8 crystals of four elements listed. Their volume per atom, formation energy, minimum optical phonon frequency and band gap were calculated with r2SCAN, run in the unnamed code.

```
crystal     structure  volume per atom (Å³)  formation energy (eV/atom)  min. optical phonon at Γ (cm⁻¹)  band gap (eV)
RuW2MoC4         Pmm2                10.218                     -0.0287                            161.8          0.000
CsLiWO4         F-43m                21.479                     -2.4195                            -73.3          5.054
AlInB2P4         Amm2                16.860                     -0.1670                             64.9          0.661
Al2GaInP4       P-4m2                21.674                     -0.5843                             74.4          1.892
La2Al2InSb       Imm2                27.172                     -0.6881                            -42.9          0.000
MgTeH2O5         C2/c                11.861                     -1.4317                             55.5          3.217
Al5AgWMo       P4/mmm                15.274                     -0.1002                             66.5          0.000
MgZrTlAg        F-43m                20.747                     -0.0615                             86.5          0.000
```

Most crystals here follow one pattern. The larger the band gap, the lower the formation energy. A few break it. AlInB2P4 is an exception with respect to La2Al2InSb. Its band gap is larger (0.661 eV against 0.000 eV), but its formation energy is higher (-0.1670 eV/atom against -0.6881 eV/atom).

Reading the phonon table: negative entries mark imaginary frequencies. Where one appears, the structure is not stable in this form.